The table below lists the effective hole mass and band gap of 8 sheets that contain antimony. All values were calculated with PBE in CP2K 2026.2.

| crystal | hole mass (mₑ) | band gap (eV) |
|---|---|---|
| GaSb3Te4Se2 | 0.53 | 0.577 |
| BiSb3Te4SeS | 0.56 | 0.684 |
| InBi2SbTe6 | 0.56 | 0.383 |
| Bi4Sb2Te9 | 0.57 | 0.664 |
| InBi2SbSe6 | 0.73 | 0.735 |
| Bi4Sb2Se9 | 0.80 | 0.583 |
| InBi2SbS6 | 0.92 | 1.045 |
| Bi4Sb2S9 | 1.23 | 0.739 |

As a rule, where the effective hole mass is larger, the band gap is larger too. Compare Bi4Sb2Se9 with BiSb3Te4SeS: although Bi4Sb2Se9 has the larger effective hole mass, 0.80 mₑ as opposed to 0.56 mₑ, its band gap (0.583 eV) is smaller than that of BiSb3Te4SeS (0.684 eV). InBi2SbTe6 and Bi4Sb2Te9 sit almost level in effective hole mass (0.56 mₑ and 0.57 mₑ), while their band gap values, 0.383 eV and 0.664 eV, are well apart. If only the 3 crystals that contain sulfur are taken, the mean band gap is 0.823 eV. For the crystals that remain it is 0.588 eV.